The table below holds the elastic constant C12, elastic constant C33 and minimum optical phonon frequency of 12 crystals that contain yttrium, obtained from MACE-MPA-0 calculations performed in MACE 0.3.16. The mean atomic mass is not a calculated result but follows from the chemical formula.

| crystal | structure | C12 (GPa) | C33 (GPa) | min. optical phonon at Γ (cm⁻¹) | mean atomic mass (u) |
|---|---|---|---|---|---|
| YScAl2O6 | P4/mmm | 121 | 382.2 | -252 | 28.4 |
| YSc2InN4 | P4mm | 68 | 248.6 | 110 | 43.7 |
| YAlP2 | P3m1 | 48 | 81.9 | 21 | 44.5 |
| Sr2YRuO6 | R-3 | 127 | 185.5 | 39 | 46.1 |
| KYSn2O6 | P4/mmm | 73 | 308.8 | -120 | 46.1 |
| YGaN2 | R-3m | 135 | 275.2 | 89 | 46.7 |
| Y2PCl3 | P4/mmm | 26 | 171.0 | 29 | 52.5 |
| Y4InN5 | R-3m | 88 | 305.1 | 68 | 54.0 |
| LaYIn2O6 | P3m1 | 175 | 150.4 | 49 | 55.3 |
| Y2Ga5In | I4/mmm | 26 | 106.0 | -40 | 80.2 |
| Y3Zn2Au | P4/mmm | 50 | 95.0 | 56 | 99.1 |
| YAlOs3Si | P6_3/mmc | 160 | 301.1 | -54 | 119.1 |

The data give no clear link between the elastic constant C33 and the minimum optical phonon frequency. The mean minimum optical phonon frequency is -95 cm⁻¹ among the 3 crystals that contain aluminium and 31 cm⁻¹ among the others.

The table reports imaginary phonon frequencies as negative numbers. A structure with such a frequency is not stable in the form considered.